This table holds calculated change in volume per atom and substitution energy for 7 scandium-doped crystals. The method is PET-OMat-S, the program UPET.

| crystal | crystal structure | defect | change in volume (%) | substitution energy (eV) |
|---|---|---|---|---|
| AlBN2 | P3m1 | Sc-doped, −2% biaxial strain in the (0001) plane, cell of 32 atoms | 1.6 | 1.889 |
| TiSi3C4 | P-4m2 | Sc-doped, cell of 32 atoms | 1.3 | 1.043 |
| TiNiSi2 | P4/mmm | Sc-doped, cell of 32 atoms | 1.2 | 0.174 |
| TaV2 | cubic Laves | Sc-doped, cell of 24 atoms | 1.0 | 1.533 |
| NbSiC2 | P3m1 | Sc-doped, cell of 32 atoms | 0.6 | −0.496 |
| ZrV2 | cubic Laves | Sc-doped, cell of 24 atoms | 0.2 | 0.669 |
| HfN | rock salt | Sc-doped, cell of 54 atoms | −0.1 | −0.780 |

Of all entries, Sc-doped AlBN2 has the largest change in volume per atom (1.6 %) and Sc-doped HfN the smallest (−0.1 %). In most cases, the crystals with the larger change in volume per atom also have the higher substitution energy. Sc-doped TiSi3C4 and Sc-doped TaV2 run against this: Sc-doped TiSi3C4 has the larger change in volume per atom (1.3 % against 1.0 %), yet its substitution energy is lower (1.043 eV against 1.533 eV). The energies given are for neutral defects whose atoms come from or go to the pure elements.